For 12 crystals that contain aluminium, we calculated the maximum zone-centre phonon frequency without LO shift, minimum optical phonon frequency and density with MACE-MPA-0+D3(BJ) in MACE 0.3.16, and the results are gathered in the table below. The mean atomic mass is not a calculated result. It follows directly from the chemical formula.

```json
[
  {"crystal": "Al2InAs3", "structure": "C222", "max. phonon at Γ, no LO shift (cm⁻¹)": 350.4, "mean atomic mass (u)": 65.6, "min. optical phonon at Γ (cm⁻¹)": 62, "density (g/cm³)": 4.4},
  {"crystal": "Al2SnPbO6", "structure": "Imm2", "max. phonon at Γ, no LO shift (cm⁻¹)": 746.6, "mean atomic mass (u)": 47.6, "min. optical phonon at Γ (cm⁻¹)": -86, "density (g/cm³)": 7.2},
  {"crystal": "AlB7As8", "structure": "Fmm2", "max. phonon at Γ, no LO shift (cm⁻¹)": 738.9, "mean atomic mass (u)": 43.9, "min. optical phonon at Γ (cm⁻¹)": -222, "density (g/cm³)": 3.8},
  {"crystal": "ScAlIn2O6", "structure": "R3", "max. phonon at Γ, no LO shift (cm⁻¹)": 634.5, "mean atomic mass (u)": 39.8, "min. optical phonon at Γ (cm⁻¹)": 137, "density (g/cm³)": 5.8},
  {"crystal": "Al2SeS2", "structure": "Imm2", "max. phonon at Γ, no LO shift (cm⁻¹)": 436.0, "mean atomic mass (u)": 39.4, "min. optical phonon at Γ (cm⁻¹)": 60, "density (g/cm³)": 2.9},
  {"crystal": "BaZrAl2O6", "structure": "R32", "max. phonon at Γ, no LO shift (cm⁻¹)": 748.6, "mean atomic mass (u)": 37.9, "min. optical phonon at Γ (cm⁻¹)": -253, "density (g/cm³)": 5.7},
  {"crystal": "Y2Sc2AlN5", "structure": "R-3m", "max. phonon at Γ, no LO shift (cm⁻¹)": 644.2, "mean atomic mass (u)": 36.5, "min. optical phonon at Γ (cm⁻¹)": 93, "density (g/cm³)": 5.1},
  {"crystal": "MgHfAl2O6", "structure": "R32", "max. phonon at Γ, no LO shift (cm⁻¹)": 764.8, "mean atomic mass (u)": 35.3, "min. optical phonon at Γ (cm⁻¹)": -192, "density (g/cm³)": 6.2},
  {"crystal": "Sc2Al2InN5", "structure": "R3m", "max. phonon at Γ, no LO shift (cm⁻¹)": 683.2, "mean atomic mass (u)": 32.9, "min. optical phonon at Γ (cm⁻¹)": 105, "density (g/cm³)": 5.3},
  {"crystal": "Al2SnO5", "structure": "Pnma", "max. phonon at Γ, no LO shift (cm⁻¹)": 952.9, "mean atomic mass (u)": 31.6, "min. optical phonon at Γ (cm⁻¹)": -84, "density (g/cm³)": 4.4},
  {"crystal": "Al2Ge4O11", "structure": "P-1", "max. phonon at Γ, no LO shift (cm⁻¹)": 1026.3, "mean atomic mass (u)": 30.6, "min. optical phonon at Γ (cm⁻¹)": 59, "density (g/cm³)": 3.6},
  {"crystal": "LaAlH6", "structure": "R-3m", "max. phonon at Γ, no LO shift (cm⁻¹)": 1658.8, "mean atomic mass (u)": 21.5, "min. optical phonon at Γ (cm⁻¹)": -278, "density (g/cm³)": 3.8}
]
```

The highest minimum optical phonon frequency in the table belongs to ScAlIn2O6 (137 cm⁻¹). The lowest minimum optical phonon frequency belongs to LaAlH6 (-278 cm⁻¹). There is a general tendency for the minimum optical phonon frequency to be lower in crystals whose maximum zone-centre phonon frequency without LO shift is higher. An exception appears with Al2Ge4O11 and AlB7As8. The minimum optical phonon frequency of Al2Ge4O11 is higher (59 cm⁻¹, against -222 cm⁻¹ for AlB7As8), even though Al2Ge4O11 has the higher maximum zone-centre phonon frequency without LO shift (1026.3 cm⁻¹, against 738.9 cm⁻¹). Although Al2SnPbO6 and BaZrAl2O6 share nearly the same maximum zone-centre phonon frequency without LO shift, 746.6 cm⁻¹ and 748.6 cm⁻¹, they differ clearly in minimum optical phonon frequency, which is -86 cm⁻¹ for Al2SnPbO6 and -253 cm⁻¹ for BaZrAl2O6. Averaged over the 3 crystals that contain scandium, the minimum optical phonon frequency is 112 cm⁻¹, compared with -104 cm⁻¹ for the remaining crystals.

A negative frequency in the table above marks an imaginary phonon mode. Whenever such a mode appears, we conclude that the structure is not stable in the form that was computed.